### Maximum shift of a host atom and defect formation energy across point defects in crystals that contain germanium

The table below lists maximum shift of a host atom and defect formation energy for 13 point defects in crystals that contain germanium, all calculated with r2SCAN in VASP.

\begin{tabular}{lrrrr}
\hline
crystal & crystal structure & defect & max. shift of a host atom (Å) & defect formation energy (eV) \\
\hline
Ge5Sn & Cm & Sn-on-Ge antisite (site 10 of 10), cell of 36 atoms & 0.1 & -0.21 \\
Si4Ge & Imma & Si-on-Ge antisite, cell of 30 atoms & 0.0 & -0.04 \\
Si4Ge5Sn & Cm & Si-on-Ge antisite (site 3 of 5), cell of 30 atoms & 0.0 & 0.01 \\
Si3Ge3SnC & Pmm2 & Sn-on-Si antisite (next to 2 C), cell of 32 atoms & 0.3 & 0.02 \\
GeO2 & I-42d & He interstitial, cell of 25 atoms & 0.0 & 0.26 \\
Ge3C & R3m & Ge-on-C antisite, cell of 28 atoms & 0.4 & 0.32 \\
Ge7C & P3m1 & C interstitial, cell of 33 atoms & 0.8 & 0.95 \\
Ge & P6\_3/mmc & Ge vacancy (site 1 of 2), cell of 31 atoms & 0.4 & 2.52 \\
Si5Ge7 & Pm & Ge vacancy (site 5 of 7), cell of 23 atoms & 0.5 & 3.26 \\
SiGe2 & I4\_1/amd & Ge vacancy, cell of 29 atoms & 0.4 & 3.60 \\
Si5Ge3 & Cmm2 & Ge vacancy (next to 1 Ge and 3 Si), cell of 31 atoms & 0.5 & 3.66 \\
Si6Ge & R3m & Ge vacancy (site 1 of 2), cell of 41 atoms & 0.6 & 3.77 \\
Si5Ge & Cmc2\_1 & Si vacancy (site 2 of 5), cell of 35 atoms & 0.3 & 3.87 \\
\hline
\end{tabular}

There is a general tendency for a higher defect formation energy to come with a larger maximum shift of a host atom. The Si vacancy in Si5Ge and the C interstitial in Ge7C don't fit this. The defect formation energy of the Si vacancy in Si5Ge is higher (3.87 eV vs. 0.95 eV), but its maximum shift of a host atom of 0.3 Å is smaller than the 0.8 Å of the C interstitial in Ge7C.

We treat the defects as neutral and give their energies for exchange of atoms with the pure elements.